The table lists the density and volume per atom of 7 crystals of space group R3m, calculated with PBE+D3(BJ) in GPAW 26.7.0. The mean atomic mass is not a result of the calculations but follows from the formula.

| crystal | mean atomic mass (u) | density (g/cm³) | volume per atom (Å³) |
|---|---|---|---|
| NiSO | 35.58 | 4.451 | 13.27 |
| GaInN2 | 53.14 | 6.422 | 13.74 |
| BaCO3 | 39.47 | 4.318 | 15.18 |
| TaAsCl | 97.11 | 8.380 | 19.24 |
| BiSb7Te12 | 129.62 | 6.840 | 31.47 |
| Cd2PI | 95.67 | 5.127 | 30.99 |
| SnSeS | 76.58 | 5.651 | 22.50 |

The volume per atom peaks at 31.47 Å³ for BiSb7Te12 and bottoms out at 13.27 Å³ for NiSO. In most pairs of crystals, the one with the higher mean atomic mass also has the larger volume per atom. GaInN2 breaks the pattern relative to BaCO3. Its mean atomic mass is higher (53.14 u against 39.47 u), and still its volume per atom is smaller (13.74 Å³ against 15.18 Å³). Compare TaAsCl and Cd2PI: similar mean atomic masses (97.11 u, 95.67 u), clearly different volumes per atom (19.24 Å³, 30.99 Å³).